### Crystals of space group P-4m2: band gap, effective electron mass and effective hole mass

For 14 crystals of space group P-4m2, the table gives the band gap, effective electron mass and effective hole mass that r2SCAN calculations in VASP 6.6.1 yield. PBEsol provides the relaxed crystal structures that these calculations start from. We take the mean atomic mass from the chemical formula. No calculation is needed for it.

| crystal | mean atomic mass (u) | band gap (eV) | electron mass (mₑ) | hole mass (mₑ) |
|---|---|---|---|---|
| Cs2Pb2I3Cl3 | 116.7 | 1.883 | 0.4 | 0.18 |
| Cs2Sn2I3Cl3 | 99.0 | 0.434 | 0.1 | 0.04 |
| LaTaO4 | 64.0 | 2.381 | 0.8 | 4.71 |
| Zr2HfGeO8 | 46.8 | 1.539 | 0.4 | 1.38 |
| NbInO4 | 45.3 | 2.364 | 0.7 | 1.53 |
| YScN2 | 40.5 | 2.173 | 0.8 | 1.24 |
| ZrHf2Si4SnO16 | 39.0 | 4.046 | 0.6 | 2.30 |
| InBN2 | 38.4 | 1.123 | 0.2 | 0.35 |
| YAlN2 | 36.0 | 1.297 | 0.3 | 1.16 |
| GaBP2 | 35.6 | 0.585 | 0.3 | 0.24 |
| Li4Ti2SiPbO10 | 28.8 | 2.311 | 1.9 | 1.65 |
| TiSiC2 | 25.0 | 0.829 | 0.5 | 1.22 |
| Li4Ti2SiSnO10 | 23.9 | 3.896 | 2.1 | 1.61 |
| Li4Ti2SiGeO10 | 21.3 | 4.008 | 2.5 | 1.55 |

The effective hole mass ranges from 0.04 mₑ for Cs2Sn2I3Cl3 to 4.71 mₑ for LaTaO4. The band gap and the effective hole mass tend to rise together: a larger band gap usually comes with a larger effective hole mass. Cs2Pb2I3Cl3 runs against this tendency: its band gap is larger than that of TiSiC2 (1.883 eV against 0.829 eV), yet its effective hole mass is smaller (0.18 mₑ against 1.22 mₑ). The comparison of Li4Ti2SiGeO10 with LaTaO4 shows the same kind of departure. With 4.008 eV against 2.381 eV, Li4Ti2SiGeO10 has the larger band gap, but its effective hole mass of 1.55 mₑ is smaller than that of LaTaO4, which is 4.71 mₑ. If we average over the 7 crystals that contain oxygen, we obtain an effective hole mass of 2.10 mₑ. The remaining crystals give 0.63 mₑ.